**Maximum gap near the Fermi level, substitution energy and change in volume per atom of boron-doped crystals**

The table below lists 10 boron-doped crystals with their maximum gap near the Fermi level, substitution energy and change in volume per atom, all calculated with PBEsol in VASP.

| crystal | crystal structure | defect | max. gap near the Fermi level (eV) | substitution energy (eV) | change in volume (%) |
|---|---|---|---|---|---|
| SiSn | zinc blende | B-doped, cell of 32 atoms | 0.30 | 0.63 | -4.8 |
| Si5SnC6 | Cm | B-doped, cell of 36 atoms | 1.85 | 2.60 | -1.8 |
| Si2N2O | Cmc2_1 | B-doped, cell of 30 atoms | 4.80 | 3.04 | -2.5 |
| GaAl3N4 | P3m1 | B-doped, cell of 32 atoms | 3.23 | 0.20 | -3.6 |
| Ga3AlN4 | P-43m | B-doped, cell of 32 atoms | 2.37 | 1.79 | -3.2 |
| BeO | P4_2/mnm | B-doped, cell of 32 atoms | 6.72 | 5.90 | 1.5 |
| Al5InN6 | Cm | B-doped, cell of 24 atoms | 2.48 | 2.84 | -3.7 |
| SiGe5N8 | R-3m | B-doped, cell of 28 atoms | 2.13 | 1.94 | -3.4 |
| CdGeP2 | I-42d | B-doped, cell of 32 atoms | 1.00 | 0.88 | -3.4 |
| Si3GeO8 | P2/m | B-doped, cell of 48 atoms | 3.68 | 5.43 | 0.6 |

There is a tendency for the substitution energy to be higher where the change in volume per atom is larger. An exception to this is B-doped Ga3AlN4 compared with B-doped Al5InN6. Its change in volume per atom is larger (-3.2 % against -3.7 %), and still its substitution energy (1.79 eV) is lower than that of B-doped Al5InN6 (2.84 eV). Only neutral defects are considered, with the pure elements as the source and sink of atoms.